Calculated maximum shift of a host atom and outward shift of the neighbours of 15 point defects in crystals that contain silicon (PBE, VASP 6.6.1).

```
crystal    crystal structure                                                                         defect  max. shift of a host atom (Å)  mean outward shift of neighbours (Å)
Ni3RuSi8               Pm-3m                                                   Si vacancy, cell of 23 atoms                          0.035                                −0.003
RuSi               CsCl type                                            Si-on-Ru antisite, cell of 32 atoms                          0.045                                 0.045
MoSi2                   Fmmm  Si-on-Mo antisite, +0.75% biaxial strain in the (110) plane, cell of 27 atoms                          0.056                                 0.038
NiSi2               fluorite                                                   Si vacancy, cell of 23 atoms                          0.060                                 0.047
PdPtSi2               Pmn2_1                                     Si vacancy (site 1 of 2), cell of 31 atoms                          0.129                                 0.004
Mg8SiGe3               Pm-3m                                                   Mg vacancy, cell of 23 atoms                          0.141                                 0.035
TiNiSi4                 R-3m                             Ti-on-Si antisite (10-fold site), cell of 24 atoms                          0.196                                 0.019
OsSi                   P2_13                                            Si-on-Os antisite, cell of 32 atoms                          0.210                                −0.063
Si7Sn                  P-43m                                                   Sn vacancy, cell of 31 atoms                          0.264                                −0.264
SiC                     P3m1                                     Si vacancy (site 1 of 3), cell of 23 atoms                          0.283                                 0.266
Si2GeN4                   Cc                                             N-on-Ge antisite, cell of 28 atoms                          0.327                                −0.074
SiGe5N8                   Pm                                      N vacancy (site 1 of 8), cell of 27 atoms                          0.328                                −0.074
SiGe                    P3m1                                     Ge vacancy (site 1 of 6), cell of 35 atoms                          0.328                                −0.318
VNiSi           half-Heusler                                                   Ni vacancy, cell of 23 atoms                          0.616                                −0.242
Si4Ge3Sn3                R3m                           Si vacancy (next to 3 Ge and 1 Sn), cell of 29 atoms                          0.746                                −0.271
```

A larger maximum shift of a host atom tends to go with a smaller outward shift of the neighbours, with some exceptions. Compared with the Si vacancy in Ni3RuSi8, the Si vacancy in SiC has the larger maximum shift of a host atom (0.283 Å against 0.035 Å), yet its outward shift of the neighbours of 0.266 Å is larger than the −0.003 Å of the Si vacancy in Ni3RuSi8.

At 0.266 Å, the outward shift of the neighbours of the Si vacancy in SiC is the largest outward shift of the neighbours in the table. At −0.318 Å, that of the Ge vacancy in SiGe is the smallest outward shift of the neighbours. Although the N-on-Ge antisite in Si2GeN4 and the Ge vacancy in SiGe have almost equal maximum shift of a host atom (0.327 Å, 0.328 Å), the outward shift of the neighbours is −0.074 Å for the N-on-Ge antisite in Si2GeN4 and −0.318 Å for the Ge vacancy in SiGe.